### Band gaps for a set of crystals that contain arsenic

The band gaps in the following table are calculated values. They were obtained with HSE06 in the unnamed plane-wave code for 8 crystals that contain arsenic. Unlike the other columns, the mean atomic mass comes straight from the formula and not from the calculations.

| crystal | mean atomic mass (u) | band gap (eV) |
|---|---|---|
| LaAs2 (P2_1/c) | 96.3 | 0.4 |
| TaMoAs4 (P2/m) | 96.1 | 0.0 |
| CrWAsO (P4/nmm) | 81.7 | 0.0 |
| TaVSi2As2 (P4mm) | 73.0 | 0.0 |
| AlCdAsS (R3m) | 61.6 | 2.1 |
| CaCuAs (P6_3/mmc) | 59.5 | 0.6 |
| BAs (wurtzite) | 42.9 | 1.8 |
| Al2AsP (P2_1/m) | 40.0 | 1.0 |

In most cases, the crystals whose mean atomic mass is higher are those whose band gap is smaller. LaAs2 and CrWAsO go against this tendency. The mean atomic mass is 96.3 u for LaAs2 and 81.7 u for CrWAsO, so it is higher for LaAs2, but the band gap of LaAs2 is larger: 0.4 eV compared with 0.0 eV. The tendency is broken once more by AlCdAsS and Al2AsP. Although the mean atomic mass of AlCdAsS is higher (61.6 u against 40.0 u), the band gap of AlCdAsS is larger, with 2.1 eV against 1.0 eV. Keep in mind that these results do not show whether every crystal here can actually be made, and some are known only from calculations.